Data set on point defects in crystals that contain oxygen, with change in volume per atom and gap between filled and empty levels

Listed are 10 point defects in crystals that contain oxygen with their change in volume per atom and gap between filled and empty levels, as calculated in the unnamed code with r2SCAN.

| crystal | crystal structure | defect | change in volume (%) | gap between filled and empty levels (eV) |
|---|---|---|---|---|
| GeO2 | P3_121 | 16.7% Se | 21.926 | 2.315 |
| Bi2SeO2 | I4/mmm | 20% Te | 2.030 | 0.687 |
| Sc2O3 | R-3c | 6.25% Pb | 1.961 | 0.418 |
| HfZn2SnO6 | R3 | Sb-doped, cell of 40 atoms | 0.789 | 0.000 |
| SiO2 | P3_221 | 4.17% Li | 0.593 | 0.479 |
| GaCuW2O8 | P2 | 6.25% N | 0.131 | 0.000 |
| CdO | P4_2/mnm | In-doped, cell of 32 atoms | 0.099 | 0.000 |
| LiNbO3 | R3c | 25% Si | -0.268 | 0.151 |
| ScInCdO4 | R3m | Ge-doped, cell of 28 atoms | -1.782 | 0.000 |
| BaTiO3 | Amm2 | Y-doped, cell of 40 atoms | -2.657 | 0.000 |

A tendency showed between gap between filled and empty levels and change in volume per atom: the two mostly rose together. The comparison of LiNbO3 with 25% Si with Sb-doped HfZn2SnO6 ran the other way. With 0.151 eV against 0.000 eV, LiNbO3 with 25% Si had the larger gap between filled and empty levels, yet its change in volume per atom of -0.268 % was smaller than the 0.789 % of Sb-doped HfZn2SnO6.